# Shear modulus and elastic constant C11 across crystals of four elements

For each of 16 crystals of four elements, the table shows the shear modulus and elastic constant C11. These are calculated values (PET-OMAD-S, UPET).

```
crystal      structure  shear modulus (GPa)  C11 (GPa)
KAu3IN            P3m1                 7.86       52.9
CaLi3GaTe4       P-43m                15.96       53.6
Zn2CdHgTe4         R3m                16.45       67.7
GaIn3Bi2As2        R3m                17.71       68.9
Al4SbAs2P        P-42m                35.03       97.1
SrZnSbF         P4/nmm                18.72       97.4
Al6GaBAs8        P-42m                42.44      111.8
BaAlGeH           P3m1                35.46      114.7
CaMg2BiN        P4/mmm                54.26      127.6
Sc3Ga3WO12          R3                46.26      187.1
AlCu2IN2         I-4m2                41.68      222.1
Li2TaNbO6         P4/m                97.71      240.1
Ti4AlInN2        P-6m2                92.82      260.1
Nb4PC2S          P-6m2               111.17      325.4
Ti2Al2RhRu3     P4/mmm               101.65      342.8
Ta2W3C2N3         P3m1               213.03      602.9
```

On the whole, the elastic constant C11 and the shear modulus rise together, though not in every case. AlCu2IN2 and CaMg2BiN are an exception. AlCu2IN2 has a higher elastic constant C11 than CaMg2BiN (222.1 GPa and 127.6 GPa), but a lower shear modulus (41.68 GPa and 54.26 GPa).